The density, formation energy and volume per atom of 9 crystals that contain arsenic are listed below. They were computed with VASP 6.6.1, using PBE+D3(BJ). The mean atomic mass depends only on the formula, not on the calculations.

```
crystal   structure  density (g/cm³)  formation energy (eV/atom)  mean atomic mass (u)  volume per atom (Å³)
LiAs2HO6        R32            5.145                      −1.116                 25.38                 8.192
LiAsO2         P3m1            3.654                      −1.435                 28.46                12.935
AsP3           R-3m            4.099                       0.014                 41.96                16.998
AlB2As3       P-6m2            4.304                       0.292                 45.56                17.577
InB6As7        Fmm2            4.399                       0.520                 50.30                18.985
As2Te2O         R3m            6.597                      −0.110                 84.21                21.198
In2SbAs        P3m1            5.573                      −0.074                106.58                31.754
TaAsBr        P-6m2            9.056                      −0.293                111.93                20.523
PtAs2     CdI2 type           10.603                      −0.195                114.97                18.006
```

The density ranges from 3.654 g/cm³ for LiAsO2 to 10.603 g/cm³ for PtAs2. The mean atomic mass and the density tend to rise together. Where the mean atomic mass is higher, the density is mostly higher too. AsP3 does not fit the pattern when set beside LiAs2HO6. Its mean atomic mass is higher (41.96 u against 25.38 u). Its density is lower (4.099 g/cm³ against 5.145 g/cm³). The lower density of AsP3 comes from the room its atoms take up. The volume per atom is 16.998 Å³, against 8.192 Å³ for LiAs2HO6. The heavier atoms of AsP3 do not offset this.